## Computed distance to the site's neighbours and change in volume per atom for point defects in crystals that contain tin

The table lists 12 point defects in crystals that contain tin with their distance to the site's neighbours and change in volume per atom. All values come from LDA calculations run in Quantum ESPRESSO 7.5.

<table>
<tr><th>crystal</th><th>crystal structure</th><th>defect</th><th>mean distance to neighbours (Å)</th><th>change in volume (%)</th></tr>
<tr><td>Sn</td><td>P6_3/mmc</td><td>25% As</td><td>2.694</td><td>-7.21</td></tr>
<tr><td>PtSn2Se5S</td><td>Cm</td><td>20% As</td><td>2.635</td><td>-5.49</td></tr>
<tr><td>ZrSnS4</td><td>P2/m</td><td>25% P</td><td>2.632</td><td>-4.05</td></tr>
<tr><td>GeSn</td><td>zinc blende</td><td>25% In</td><td>2.597</td><td>-0.42</td></tr>
<tr><td>Sn2Se3S</td><td>P-3m1</td><td>16.7% Cl</td><td>2.808</td><td>-0.36</td></tr>
<tr><td>Si4Ge7Sn</td><td>P3m1</td><td>25% P</td><td>2.467</td><td>-0.25</td></tr>
<tr><td>Ta3Sn</td><td>Pm-3n</td><td>25% In</td><td>2.927</td><td>0.07</td></tr>
<tr><td>SnO2</td><td>rutile</td><td>6.25% N, +3% biaxial strain in the (001) plane</td><td>2.108</td><td>0.48</td></tr>
<tr><td>Si3SnO8</td><td>Cmmm</td><td>6.25% N</td><td>1.853</td><td>0.92</td></tr>
<tr><td>AuSn</td><td>NiAs type</td><td>25% Ga</td><td>2.802</td><td>1.11</td></tr>
<tr><td>Si3Ge4Sn</td><td>R3m</td><td>25% As</td><td>2.465</td><td>1.22</td></tr>
<tr><td>CuSn</td><td>NiAs type</td><td>25% Au</td><td>2.746</td><td>5.49</td></tr>
</table>

Ta3Sn with 25% In has the largest distance to the site's neighbours here, 2.927 Å. Si3SnO8 with 6.25% N has the smallest, 1.853 Å. Does the distance to the site's neighbours follow the change in volume per atom? In this table, not in any clear way. Take the 3 crystals that contain silicon as one group. Their distance to the site's neighbours averages 2.262 Å. Everything else averages 2.661 Å.